**Sheets that contain sulfur compared by layer spacing and effective electron mass**

This covers 10 sheets that contain sulfur. The layer spacing and effective electron mass in the table were all obtained from LDA calculations in CP2K.

| crystal | form | layer spacing (Å) | electron mass (mₑ) |
|---|---|---|---|
| Bi2Sb2Te5S | 2 layers | 9.951 | 0.1 |
| As2Te2S | 2 layers | 9.438 | 0.1 |
| InS | 3 layers | 7.972 | 0.2 |
| Al2SeS | 3 layers | 7.953 | 0.5 |
| Ga4Se3S | 2 layers | 7.819 | 0.2 |
| GaS | 3 layers | 7.591 | 0.5 |
| ScAgP2S6 | 2 layers | 6.218 | 1.8 |
| MoS2 | 2 layers | 5.933 | 0.6 |
| SnSeS | 5 layers | 5.749 | 0.3 |
| TiSn2S6 | 2 layers | 5.572 | 0.6 |

As a rule, a larger effective electron mass goes along with a smaller layer spacing in this table, though it doesn't hold for every pair. A case that breaks the pattern is ScAgP2S6. Its effective electron mass is larger than that of SnSeS (1.8 mₑ vs. 0.3 mₑ), and still its layer spacing is larger, 6.218 Å against 5.749 Å for SnSeS.